# Density of states near the Fermi level, maximum shift of a host atom and defect formation energy in a set of oxygen interstitials in crystals that contain carbon

The table lists the density of states near the Fermi level, maximum shift of a host atom and defect formation energy of 6 oxygen interstitials in crystals that contain carbon, calculated with PBE in the unnamed code.

```
crystal,crystal structure,defect,DOS within 0.4 eV of the Fermi level (states/eV per atom),max. shift of a host atom (Å),defect formation energy (eV)
CrMoCN,Pmm2,"O interstitial, cell of 33 atoms",0.5,0.6,3.450
NbC,NiAs type,"O interstitial, cell of 37 atoms",0.4,0.6,1.177
Hf3CN2,I4/mmm,"O interstitial, cell of 31 atoms",0.2,0.3,0.389
TaNbCN,Pmm2,"O interstitial, cell of 33 atoms",0.4,0.2,-0.048
In2CO,R3m,"O interstitial, cell of 29 atoms",0.2,0.5,-1.187
Ti2C,Fd-3m,"O interstitial, cell of 25 atoms",0.5,0.1,-5.668
```

Crystals with a higher defect formation energy mostly have a larger maximum shift of a host atom as well. The tendency does not hold for the O interstitial in Hf3CN2 and the O interstitial in In2CO. Although the defect formation energy of the O interstitial in Hf3CN2 is higher (0.389 eV against -1.187 eV), its maximum shift of a host atom is smaller (0.3 Å against 0.5 Å). Only neutral defects are considered, and each energy assumes that atoms are exchanged with the pure elements.